## Crystals that contain oxygen: band gap, mean nearest-neighbour distance, formation energy and density

The table lists the band gap, mean nearest-neighbour distance, formation energy and density of 11 crystals that contain oxygen, calculated with PBEsol in SIESTA.

| crystal | band gap (eV) | mean nearest-neighbour distance (Å) | formation energy (eV/atom) | density (g/cm³) |
|---|---|---|---|---|
| InBO3 (R-3c) | 2.73 | 1.5462 | -2.196 | 5.43 |
| Na2CoSiO4 (C2/m) | 0.00 | 1.9739 | -1.897 | 4.27 |
| MgZn2CdO4 (Pm) | 0.82 | 1.9917 | -1.708 | 5.35 |
| GaIn3O6 (Cm) | 0.84 | 2.0359 | -1.705 | 6.69 |
| VInPb2O6 (P4/mmm) | 0.00 | 2.1052 | -1.641 | 8.59 |
| Zr2TiO6 (P-3m1) | 1.93 | 2.1113 | -3.467 | 5.82 |
| MgHg3O4 (P-4m2) | 0.00 | 2.1511 | -0.961 | 9.03 |
| Ba3SrTaNbO9 (P3m1) | 3.06 | 2.1680 | -3.182 | 6.59 |
| AgBiO3 (R-3) | 0.00 | 2.2091 | -0.577 | 8.30 |
| Y2Au2S3O (Pm) | 1.73 | 2.2537 | -1.496 | 6.99 |
| PbBiO3 (cubic perovskite) | 0.00 | 2.3445 | -0.974 | 9.49 |

The density and the formation energy generally rise together across the table. The tendency does not hold for Zr2TiO6 and Na2CoSiO4. The density of Zr2TiO6 is higher, 5.82 g/cm³ against 4.27 g/cm³, but its formation energy, -3.467 eV/atom, is lower than that of Na2CoSiO4, -1.897 eV/atom. Ba3SrTaNbO9 and MgZn2CdO4 form a further exception: Ba3SrTaNbO9 has the higher density (6.59 g/cm³ against 5.35 g/cm³), yet its formation energy is lower than that of MgZn2CdO4 (-3.182 eV/atom against -1.708 eV/atom). AgBiO3 shows the highest formation energy, -0.577 eV/atom, while Zr2TiO6 shows the lowest formation energy, -3.467 eV/atom. With PBEsol, calculated band gaps are typically below the measured values. Some of these crystals exist only on paper, and calculations of this type do not tell whether all of them can be made.